### Calculated band gaps of crystals that contain oxygen

We calculated the band gaps of 8 crystals that contain oxygen with WC, using FLEUR, and collect the results here. The crystal structures were relaxed beforehand with PBE. The column with the mean atomic mass needs no calculation, since it follows from the formula.

```
crystal	band gap (eV)	mean atomic mass (u)
LaAgSeO (P3m1)	0.00	85.44
HfTiPb2O6 (P4/mmm)	1.66	73.68
La2LuYO6 (Pm)	3.96	63.77
Ba2HfTiO6 (Amm2)	2.81	59.70
RuWO4 (Pmmm)	0.00	58.15
CaHfO3 (cubic perovskite)	3.63	53.31
TeO2 (P4_12_12)	2.76	53.20
ZrSi3O8 (P2/m)	1.27	25.29
```

Across the table, the mean atomic mass does not follow the band gap in any obvious way.